The values in the table are computed ones: the Drude plasma energy and product of resistivity and mean free path of 16 crystals of two elements, from PBE runs in Elk. The crystal structures were relaxed beforehand with PBEsol, a different method from the one used for these values. Unlike the other columns, the mean atomic mass needs no calculation. It follows from the formula.

| crystal | mean atomic mass (u) | Drude plasma energy (eV) | resistivity × mean free path (×10⁻¹⁶ Ω m²) |
|---|---|---|---|
| ScAs (rock salt) | 59.9 | 3.084 | 38.24 |
| TiC (rock salt) | 29.9 | 3.605 | 23.41 |
| AlIr (CsCl type) | 109.6 | 4.355 | 23.26 |
| HfRu (CsCl type) | 139.8 | 4.407 | 20.77 |
| ZrRu (CsCl type) | 96.1 | 4.975 | 15.59 |
| TiRu (CsCl type) | 74.5 | 4.947 | 14.63 |
| AlNi (P4/mmm) | 42.8 | 7.194 | 7.28 |
| AlNi (CsCl type) | 42.8 | 7.226 | 7.25 |
| NbC (rock salt) | 52.5 | 7.585 | 7.06 |
| TaMo (CsCl type) | 138.4 | 8.143 | 6.72 |
| NbW (CsCl type) | 138.4 | 8.337 | 6.69 |
| TaW (CsCl type) | 182.4 | 8.197 | 6.15 |
| CrMo (Cmmm) | 74.0 | 7.531 | 5.80 |
| PdIr (P4/mmm) | 149.3 | 7.702 | 4.90 |
| TaNb (CsCl type) | 136.9 | 9.190 | 3.97 |
| PdRh (R-3m) | 104.7 | 7.790 | 3.94 |

The largest product of resistivity and mean free path belongs to ScAs (38.24 ×10⁻¹⁶ Ω m²), the smallest product of resistivity and mean free path to PdRh (3.94 ×10⁻¹⁶ Ω m²). Crystals with a larger product of resistivity and mean free path tend to have a lower Drude plasma energy, though this is not a strict rule. The tendency does not hold for TaMo and CrMo. The product of resistivity and mean free path of TaMo is larger, 6.72 ×10⁻¹⁶ Ω m² compared with 5.80 ×10⁻¹⁶ Ω m², but its Drude plasma energy, 8.143 eV, is higher than that of CrMo, 7.531 eV. Along the series TiRu 14.63 ×10⁻¹⁶ Ω m², ZrRu 15.59 ×10⁻¹⁶ Ω m², HfRu 20.77 ×10⁻¹⁶ Ω m², only one element changes, moving down a group of the periodic table, and the product of resistivity and mean free path rises at each step.